### Results for crystals of space group P-6m2 that contain gallium: density and elastic constant C13

Here we have 11 crystals of space group P-6m2 that contain gallium. Their density and elastic constant C13 were computed with PET-OMAD-S, using UPET.

```
crystal    density (g/cm³)  C13 (GPa)
GaIr2Sn             13.459     149.06
GaIr2As             13.653     145.05
GaIr2Pb             14.826     137.35
GaIr2Bi             14.704     117.18
Ga2CuSiN4            5.780     111.91
AlGaPN               3.833      71.95
LiHfGa               8.589      64.32
Y2GaP3               4.584      51.33
Mg6GaSb              3.271      27.31
BaAlGa               4.488      19.18
Li6GaCu              2.350       9.50
```

For the density, the extremes are GaIr2Pb (14.826 g/cm³) and Li6GaCu (2.350 g/cm³). The density and the elastic constant C13 move in the same direction for most of these crystals, with a higher density generally meaning a higher elastic constant C13.

Look at GaIr2Pb and GaIr2Sn to see that the rule is not strict: GaIr2Pb has a higher density (14.826 g/cm³ against 13.459 g/cm³), but a lower elastic constant C13 (137.35 GPa against 149.06 GPa). Averaged over the 4 crystals that contain iridium, the density is 14.161 g/cm³, compared with 4.699 g/cm³ for the rest.